For 13 crystals with the rock-salt structure, lattice parameter a, Debye temperature, heat capacity at 300 K and density were computed with PET-OMAD-S, using UPET, and are collected below.

| crystal | a (Å) | elastic Debye temperature (K) | isobaric heat capacity at 300 K (J/(K·mol of atoms)) | density (g/cm³) |
|---|---|---|---|---|
| PbTe | 6.4406 | 159 | 26.10 | 8.32 |
| CdO | 4.6976 | 347 | 22.86 | 8.23 |
| SnSb | 6.0822 | 214 | 25.42 | 7.10 |
| SnAs | 5.7106 | 241 | 25.27 | 6.91 |
| TlBr | 6.5567 | 102 | 26.01 | 6.70 |
| ZrB | 4.8651 | 505 | 20.03 | 5.89 |
| BaTe | 6.9446 | 165 | 25.29 | 5.25 |
| LiI | 5.8985 | 208 | 25.18 | 4.33 |
| TiB | 4.4896 | 580 | 18.67 | 4.31 |
| CsBr | 7.1879 | 111 | 26.19 | 3.81 |
| LiBr | 5.4108 | 279 | 24.99 | 3.64 |
| KI | 7.0064 | 123 | 26.00 | 3.21 |
| KBr | 6.5490 | 169 | 26.09 | 2.81 |

Looking down the heat capacity at 300 K column, the values run from 18.67 J/(K·mol of atoms) for TiB to 26.19 J/(K·mol of atoms) for CsBr. As a rule, though with exceptions, the Debye temperature is lower in crystals whose heat capacity at 300 K is higher. Compared with TlBr, PbTe has a higher heat capacity at 300 K, 26.10 J/(K·mol of atoms) against 26.01 J/(K·mol of atoms), and nevertheless a higher Debye temperature, 159 K against 102 K. One more exception: KBr has a higher heat capacity at 300 K than KI (26.09 J/(K·mol of atoms) against 26.00 J/(K·mol of atoms)), and yet its Debye temperature of 169 K is higher than KI's 123 K.